Below are the density of states near the Fermi level and density of 11 crystals of three elements. They were calculated, not measured. The method was PBE, and the program was CP2K. The mean atomic mass is not a result of the calculations. It follows from the formula.

| crystal | structure | mean atomic mass (u) | DOS within 0.2 eV of the Fermi level (states/eV per atom) | density (g/cm³) |
|---|---|---|---|---|
| SrAl2Si2 | P-3m1 | 39.6 | 0.1 | 2.9 |
| VWO5 | I4mm | 45.0 | 0.3 | 4.5 |
| AlNiCu | half-Heusler | 49.7 | 0.6 | 5.7 |
| TiAl2Ru3 | P4/mmm | 67.5 | 0.7 | 8.1 |
| TaSiGe2 | P-4m2 | 88.6 | 0.8 | 6.1 |
| ZrHfN | Cmmm | 94.6 | 0.5 | 9.9 |
| NbAsI | Cm | 98.2 | 0.6 | 6.1 |
| Ga2Pd3Sn2 | Cm | 99.4 | 0.4 | 8.3 |
| InAgSn | Cm | 113.8 | 0.4 | 7.8 |
| Zr4Hf3Si | Pmm2 | 116.1 | 1.0 | 8.8 |
| Al2Cd3Pt3 | Pmm2 | 122.1 | 0.3 | 11.0 |

Crystals with a higher mean atomic mass mostly have a higher density as well. Compare InAgSn with ZrHfN. InAgSn has the higher mean atomic mass of the two, 113.8 u against 94.6 u. Its density is still lower, 7.8 g/cm³ against 9.9 g/cm³. This pair is an exception. Comparison: InAgSn against ZrHfN. The mean atomic mass is larger for InAgSn. Its volume per atom is also larger, 24.2 Å³ against 15.9 Å³. Density equals mean atomic mass divided by volume per atom. The volume difference is the reason InAgSn is less dense. Al2Cd3Pt3 has the highest density of the table, 11.0 g/cm³. SrAl2Si2 has the lowest, 2.9 g/cm³.